### Crystals of space group Ima2 and their calculated density of states near the Fermi level, density and maximum zone-centre phonon frequency without LO shift

Here are 6 crystals of space group Ima2 with their density of states near the Fermi level, density and maximum zone-centre phonon frequency without LO shift. Every value comes from a PBEsol calculation in the unnamed code.

```
crystal,DOS within 0.2 eV of the Fermi level (states/eV per atom),density (g/cm³),"max. phonon at Γ, no LO shift (cm⁻¹)"
HfTaSi,0.5,12.73,395.97
TiCoMo,1.0,8.18,352.91
HfNbSi,0.6,9.76,384.73
HfWSi,0.5,13.51,423.07
HfMoSi,0.6,10.45,412.17
ZrTaSi,0.5,9.67,398.65
```

As the density goes up, the maximum zone-centre phonon frequency without LO shift mostly goes up with it. Compare HfTaSi and HfMoSi. The density of HfTaSi is higher (12.73 g/cm³ against 10.45 g/cm³), but its maximum zone-centre phonon frequency without LO shift is lower (395.97 cm⁻¹ against 412.17 cm⁻¹). The density spans from TiCoMo, at 8.18 g/cm³, to HfWSi, at 13.51 g/cm³.